**Oxygen vacancies, with calculated maximum shift of a host atom and defect formation energy**

Listed below are 10 oxygen vacancies with their maximum shift of a host atom and defect formation energy, as calculated with MACE-MPA-0 in MACE.

```
crystal,crystal structure,defect,max. shift of a host atom (Å),defect formation energy (eV)
RbNbO3,Amm2,"O vacancy (next to 1 Nb), cell of 29 atoms",0.5,4.4
KTaO3,cubic perovskite,"O vacancy, cell of 34 atoms",0.2,5.2
ZnGa2O4,spinel,"O vacancy, cell of 27 atoms",0.2,5.1
MgZnO2,Cm,"O vacancy (site 3 of 6), cell of 35 atoms",0.3,4.7
Ba2ZrTiO6,P4mm,"O vacancy (next to 2 Zr), cell of 29 atoms",0.1,6.0
ZrHf2NbO8,Amm2,"O vacancy (site 2 of 6), cell of 23 atoms",0.3,5.4
AlIn2Cu3O6,C2/m,"O vacancy (next to 2 Al, 1 Cu and 1 In), cell of 35 atoms",0.6,4.3
ZrTi2Pb3O9,P4mm,"O vacancy (site 1 of 6), cell of 29 atoms",0.2,5.4
Li8PbO6,R-3,"O vacancy, cell of 29 atoms",0.6,3.5
ZrHf3O8,Pmm2,"O vacancy (site 4 of 6), cell of 23 atoms",0.1,5.6
```

The defect formation energy ranged from 3.5 eV for the O vacancy in Li8PbO6 to 6.0 eV for the O vacancy in Ba2ZrTiO6. A higher defect formation energy mostly went together with a smaller maximum shift of a host atom. The tendency did not hold for the O vacancy in ZrHf2NbO8 and the O vacancy in ZnGa2O4. With a higher defect formation energy (5.4 eV against 5.1 eV), the O vacancy in ZrHf2NbO8 nevertheless had the larger maximum shift of a host atom of the two (0.3 Å against 0.2 Å). The 4 crystals that contain zirconium had a mean defect formation energy of 5.6 eV, the others a mean of 4.5 eV.

The energies listed were for neutral defects, where atoms were exchanged with the pure elements.